### Point defects in crystals that contain tin: change in volume per atom and density of states near the Fermi level

Change in volume per atom and density of states near the Fermi level were calculated for 8 point defects in crystals that contain tin with r2SCAN in VASP 6.6.1 and are collected below.

```json
[
  {"crystal": "Zr3Sn", "crystal structure": "Pm-3n", "defect": "12.5% Ge", "change in volume (%)": -1.105, "DOS within 0.4 eV of the Fermi level (states/eV per atom)": 1.208},
  {"crystal": "Au5Sn", "crystal structure": "R32", "defect": "25% Rh", "change in volume (%)": -2.077, "DOS within 0.4 eV of the Fermi level (states/eV per atom)": 0.368},
  {"crystal": "Ca3Rh4Sn13", "crystal structure": "Pm-3n", "defect": "Al-doped, cell of 40 atoms", "change in volume (%)": -0.381, "DOS within 0.4 eV of the Fermi level (states/eV per atom)": 0.364},
  {"crystal": "AgSnSe2", "crystal structure": "R-3m", "defect": "14.3% Ti", "change in volume (%)": -0.769, "DOS within 0.4 eV of the Fermi level (states/eV per atom)": 0.275},
  {"crystal": "Cu3Sn", "crystal structure": "Pmmn", "defect": "25% Bi", "change in volume (%)": 3.136, "DOS within 0.4 eV of the Fermi level (states/eV per atom)": 0.241},
  {"crystal": "Cu3Sn4O12", "crystal structure": "Im-3", "defect": "12.5% Ge", "change in volume (%)": -2.136, "DOS within 0.4 eV of the Fermi level (states/eV per atom)": 0.229},
  {"crystal": "Ge3Sn", "crystal structure": "P-4m2", "defect": "8.33% Al", "change in volume (%)": 0.274, "DOS within 0.4 eV of the Fermi level (states/eV per atom)": 0.196},
  {"crystal": "Sn", "crystal structure": "P6_3/mmc", "defect": "3.12% P", "change in volume (%)": -1.201, "DOS within 0.4 eV of the Fermi level (states/eV per atom)": 0.126}
]
```

No clear relation between density of states near the Fermi level and change in volume per atom in this table. The largest change in volume per atom belongs to Cu3Sn with 25% Bi (3.136 %) and the smallest to Cu3Sn4O12 with 12.5% Ge (-2.136 %).